### Ionisation energy, electron affinity and band gap for films that contain zinc

Covered here: 14 films that contain zinc, each with its ionisation energy, electron affinity and band gap as calculated by PBE+D3(BJ) in CP2K. Structures used here were relaxed beforehand with PBEsol.

| crystal | crystal structure | film | ionisation energy (eV) | electron affinity (eV) | band gap (eV) |
|---|---|---|---|---|---|
| LiZnN(110) | half-Heusler | 8.6 Å | 3.837 | 3.19 | 0.7 |
| ZnGaTlO4(11-20) | R3m | 5.1 Å | 5.885 | 5.19 | 0.7 |
| Zn3CdO4(11-20) | P3m1 | 6.6 Å | 5.954 | 4.78 | 1.2 |
| Mg3Zn2O5(001) | Immm | 22.5 Å | 4.264 | 2.86 | 1.4 |
| Zn2HgSe3(100) | Imm2 | 6.1 Å | 5.507 | 4.06 | 1.4 |
| MgZn2O3(11-20) | P3m1 | 8.1 Å | 5.682 | 3.97 | 1.7 |
| Zn3HgS4(11-20) | P3m1 | 9.6 Å | 5.793 | 4.07 | 1.7 |
| Zn2SeS(010) | Pmc2_1 | 13.4 Å | 5.636 | 3.87 | 1.8 |
| ZnTe(10-10) | wurtzite | 7.4 Å | 5.131 | 3.31 | 1.8 |
| ZnCd3HgTe5(010) | Cm | 4.5 Å | 5.196 | 3.28 | 1.9 |
| Mg5ZnO6(010) | Cmmm | 6.3 Å | 4.259 | 1.91 | 2.3 |
| Mg3ZnO4(110) | P4/mmm | 8.5 Å | 4.836 | 2.43 | 2.4 |
| CdZnS2(11-20) | R3m | 3.9 Å | 6.051 | 3.61 | 2.4 |
| ZnS(11-20) | wurtzite | 5.7 Å | 6.237 | 3.37 | 2.9 |

Across the table, electron affinity mostly increases along with ionisation energy, so a higher ionisation energy tends to mean a larger electron affinity. For ZnS(11-20) (ionisation energy 6.237 eV, electron affinity 3.37 eV) and Zn2HgSe3(100) (ionisation energy 5.507 eV, electron affinity 4.06 eV), the tendency fails: the higher ionisation energy belongs to ZnS(11-20), yet its electron affinity is smaller. Crystals that contain sulfur, 4 in all, reach a mean ionisation energy of 5.929 eV. The remaining ones come to 5.055 eV.